### Crystals of space group P6_3mc: effective hole mass and mean nearest-neighbour distance

This table holds 15 crystals of space group P6_3mc. Each row gives the effective hole mass and mean nearest-neighbour distance, calculated with r2SCAN in VASP.

| crystal | hole mass (mₑ) | mean nearest-neighbour distance (Å) |
|---|---|---|
| LiMgSb | 0.31 | 2.8351 |
| SrSnO3 | 2.01 | 2.1576 |
| ZrC | 1.14 | 2.2218 |
| SiC | 0.60 | 1.8836 |
| CaHgSO | 0.48 | 2.3155 |
| Al2BN3 | 0.83 | 1.7186 |
| Zn3HgS4 | 0.41 | 2.3638 |
| Cd4HgSe5 | 0.28 | 2.6613 |
| TaGaC2 | 2.76 | 2.0219 |
| ZnHgS2 | 0.28 | 2.3880 |
| K6ZnSe4 | 1.17 | 2.9418 |
| Li6ZnS4 | 0.75 | 2.3665 |
| NbGaC2 | 0.71 | 2.0199 |
| VGaC2 | 0.47 | 1.9078 |
| K2NaSb | 1.09 | 3.3005 |

Go down the group in the series VGaC2 0.47 mₑ, NbGaC2 0.71 mₑ, TaGaC2 2.76 mₑ. The effective hole mass goes up step by step. In this table the mean nearest-neighbour distance and the effective hole mass show no clear relation. TaGaC2 and NbGaC2 match closely in mean nearest-neighbour distance, at 2.0219 Å and 2.0199 Å. In effective hole mass they differ clearly, with 2.76 mₑ and 0.71 mₑ.